Below are the effective hole mass and mean nearest-neighbour distance of 8 crystals of three elements. All values were calculated with r2SCAN using the unnamed plane-wave code.

```
crystal            hole mass (mₑ)  mean nearest-neighbour distance (Å)
ScInS2 (P6_3/mmc)             0.3                                2.731
Zn2SeS (P3m1)                 0.4                                2.372
FeTeSe (Pmn2_1)               0.5                                2.428
HfCdN2 (I4_1/amd)             0.6                                2.216
W3MoSe12 (P4)                 1.0                                2.347
AlBiO3 (P6_3/mmc)             1.2                                1.963
LuAlO3 (R32)                  1.7                                1.992
YNbO4 (P2_1)                  1.8                                2.013
```

Mean nearest-neighbour distance ranges from 1.963 Å for AlBiO3 to 2.731 Å for ScInS2. Mean nearest-neighbour distance and effective hole mass tend to move in opposite directions here: a larger effective hole mass mostly comes with a smaller mean nearest-neighbour distance. Compared with AlBiO3, YNbO4 has the larger effective hole mass (1.8 mₑ against 1.2 mₑ), yet its mean nearest-neighbour distance, at 2.013 Å against 1.963 Å, is larger.